## Calculated outward shift of the neighbours, defect formation energy and maximum shift of a host atom of point defects in crystals that contain germanium

Calculated values of outward shift of the neighbours, defect formation energy and maximum shift of a host atom for 12 point defects in crystals that contain germanium follow. Method: MACE-MPA-0. Program: MACE.

| crystal | crystal structure | defect | mean outward shift of neighbours (Å) | defect formation energy (eV) | max. shift of a host atom (Å) |
|---|---|---|---|---|---|
| Na3AlGeSe | Ima2 | Na vacancy (6-fold site), cell of 23 atoms | 0.0 | 0.53 | 0.227 |
| SiGe3 | P2_1/m | Si-on-Ge antisite (site 1 of 3), +2% biaxial strain in the (001) plane, cell of 32 atoms | 0.0 | 0.06 | 0.048 |
| SiGeO4 | Cmmm | Si-on-Ge antisite, cell of 24 atoms | -0.1 | -2.91 | 0.092 |
| SiGe15 | Pm | Ge vacancy (site 1 of 15), cell of 31 atoms | -0.3 | 1.94 | 0.359 |
| Hf2SiGeO8 | I-4 | O vacancy (next to 1 Si), cell of 23 atoms | -0.1 | 5.87 | 0.141 |
| Ge2Sn | P3m1 | Ge vacancy (site 7 of 8), cell of 35 atoms | -0.2 | 2.26 | 0.622 |
| Si4GeC | Imm2 | C vacancy, cell of 29 atoms | -0.1 | 0.45 | 0.241 |
| Si11Ge | P3m1 | Si vacancy (site 3 of 11), cell of 47 atoms | -0.2 | 2.77 | 0.358 |
| SiGe5 | R3 | Si vacancy (site 1 of 2), cell of 23 atoms | -0.3 | 2.07 | 0.337 |
| Si2GeSn | P-4m2 | Sn vacancy, cell of 31 atoms | -0.5 | 2.04 | 0.587 |
| Ta5Ge3 | I4/mcm | Ta vacancy (4-fold site), cell of 31 atoms | -0.2 | 1.19 | 0.217 |
| SiGeN2O | Cm | O vacancy (next to 2 Ge), cell of 29 atoms | -0.3 | 3.69 | 0.287 |

The Ge vacancy in Ge2Sn has the largest maximum shift of a host atom in the table (0.622 Å), and the Si-on-Ge antisite in SiGe3 has the smallest maximum shift of a host atom (0.048 Å). In most cases, the maximum shift of a host atom is smaller where the outward shift of the neighbours is larger. The Ge vacancy in Ge2Sn has a larger outward shift of the neighbours than the Si vacancy in SiGe5 (-0.2 Å against -0.3 Å). Its maximum shift of a host atom is nevertheless larger: 0.622 Å against 0.337 Å. Averaged over the 3 crystals that contain oxygen, the maximum shift of a host atom is 0.173 Å. Averaged over the others, it is 0.333 Å. All defects are taken as neutral, with energies for atoms exchanged with the pure elements.